### Calculated formation energy, volume per atom, minimum optical phonon frequency and maximum zone-centre phonon frequency without LO shift of crystals that contain tellurium

So far, 15 crystals that contain tellurium have been calculated with PBE in GPAW, and their formation energy, volume per atom, minimum optical phonon frequency and maximum zone-centre phonon frequency without LO shift are listed in the table.

```
crystal    structure  formation energy (eV/atom)  volume per atom (Å³)  min. optical phonon at Γ (cm⁻¹)  max. phonon at Γ, no LO shift (cm⁻¹)
HgPb2TeO6      Fm-3m                       -0.81                 15.01                             -211                                697.50
NaLiTe2     P6_3/mmc                       -0.67                 29.72                              -33                                176.75
HgTe          P3_221                       -0.14                 33.07                               16                                164.10
InAuTe2         P3m1                       -0.21                 34.80                               24                                159.95
Cd4Te3Se        P3m1                       -0.49                 34.27                               24                                170.85
MgPbTeSe        P3m1                       -0.65                 37.46                               30                                257.60
MnCdTe2       Pmn2_1                       -0.25                 33.76                               30                                183.12
GaAgTe2        I-42d                       -0.30                 31.47                               32                                193.62
InCuTe2         C2/m                       -0.12                 25.23                               40                                127.37
HfWTe8          P422                       -0.24                 30.43                               49                                172.44
Zn2TeS          P3m1                       -0.57                 24.59                               51                                282.39
AlCuTe2        I-42d                       -0.35                 28.03                               57                                306.95
MnCdTe2        P-3m1                       -0.13                 26.58                               58                                147.92
FeTe       NiAs type                        0.05                 18.55                              111                                189.08
Zr3Te2S          R32                       -1.06                 22.08                              113                                248.59
```

At 697.50 cm⁻¹, the maximum zone-centre phonon frequency without LO shift of HgPb2TeO6 is the highest in the set, while InCuTe2 comes lowest with 127.37 cm⁻¹. Where the maximum zone-centre phonon frequency without LO shift is higher, the formation energy is usually lower. For AlCuTe2 and NaLiTe2, things go the other way: AlCuTe2 leads in maximum zone-centre phonon frequency without LO shift with 306.95 cm⁻¹ against 176.75 cm⁻¹, but its formation energy is higher, at -0.35 eV/atom compared with -0.67 eV/atom. In the comparison of FeTe with InAuTe2, we found a further exception. Here FeTe has the higher maximum zone-centre phonon frequency without LO shift (189.08 cm⁻¹ versus 159.95 cm⁻¹ for InAuTe2), and still its formation energy is higher (0.05 eV/atom versus -0.21 eV/atom).

For the phonon frequencies listed here, any negative value denotes an imaginary frequency. Such a value means the structure, as set up, is not stable.